Worked example: substitution energy, distance to the site's neighbours and change in volume per atom of bismuth-doped crystals

Below you will find 10 bismuth-doped crystals, together with their substitution energy, distance to the site's neighbours and change in volume per atom. These numbers were calculated using CP2K and LDA.

| crystal | crystal structure | defect | substitution energy (eV) | mean distance to neighbours (Å) | change in volume (%) |
|---|---|---|---|---|---|
| ZnTe | wurtzite | Bi-doped, cell of 36 atoms | 2.604 | 3.00 | 3.200 |
| SiGe | zinc blende | Bi-doped, cell of 32 atoms | 1.355 | 2.66 | 2.237 |
| SnSeS | I4_1md | Bi-doped, cell of 24 atoms | 0.986 | 2.78 | 1.527 |
| Pb4Se3S | R-3m | Bi-doped, cell of 32 atoms | 1.835 | 3.05 | 0.742 |
| TiSn3Se8 | P-3m1 | Bi-doped, cell of 36 atoms | 0.902 | 2.82 | 0.674 |
| SnPbTeS | R3m | Bi-doped, cell of 28 atoms | 0.750 | 3.00 | 0.540 |
| Sn2TeS | R-3m | Bi-doped, cell of 28 atoms | 0.713 | 3.02 | 0.523 |
| ZrMo3Te8 | Pm | Bi-doped, cell of 24 atoms | 0.620 | 2.90 | 0.478 |
| Se | P3_121 | Bi-doped, −2.25% biaxial strain in the (0001) plane, cell of 27 atoms | 0.016 | 2.73 | 0.340 |
| Sb2Te3 | R-3m | Bi-doped, cell of 35 atoms | 0.392 | 3.01 | -0.378 |

The substitution energy ranges from 0.016 eV for Bi-doped Se up to 2.604 eV for Bi-doped ZnTe. In most cases, a crystal whose change in volume per atom is larger also has a higher substitution energy. Not every pair follows this. The substitution energy of Bi-doped SiGe (1.355 eV) is lower than that of Bi-doped Pb4Se3S (1.835 eV), even though Bi-doped SiGe has a larger change in volume per atom, 2.237 % against 0.742 %. Each defect is neutral, and its energy is given for atoms exchanged with the pure elements.